Below are 16 crystals of space group P6_3mc with their density, volume per atom and formation energy, each calculated with r2SCAN+D3(BJ) using VASP 6.6.1.

| crystal | density (g/cm³) | volume per atom (Å³) | formation energy (eV/atom) |
|---|---|---|---|
| HgS | 7.50 | 25.768 | -0.23 |
| NbSbC2 | 5.41 | 18.306 | 0.62 |
| WTeSe | 9.47 | 22.827 | -0.32 |
| NbSi2Bi | 5.65 | 26.323 | 0.70 |
| SiC | 3.26 | 10.223 | -0.38 |
| BiTeF | 7.32 | 26.904 | -1.22 |
| In2SbI | 4.92 | 40.371 | -0.23 |
| TaSe2 | 8.50 | 22.063 | -0.92 |
| GaInS2 | 4.33 | 23.827 | -0.75 |
| NaGaTeSe | 4.40 | 28.221 | -0.21 |
| VBiC2 | 6.90 | 17.088 | 0.83 |
| ReTeSe | 9.31 | 23.353 | 0.04 |
| PtTeSe | 9.58 | 23.197 | -0.07 |
| ReTeS | 9.28 | 20.635 | -0.08 |
| MoN | 9.15 | 9.980 | -0.60 |
| MoPI | 6.76 | 20.776 | -0.09 |

The density and the volume per atom show no clear relation in this table. A crystal's density is the ratio of its mean atomic mass to its volume per atom. For masses in u and volumes in Å³, the factor 1.6605 converts this ratio to g/cm³. The density hardly differs between ReTeSe and MoN, at 9.31 g/cm³ and 9.15 g/cm³, while the volume per atom differs clearly, at 23.353 Å³ and 9.980 Å³.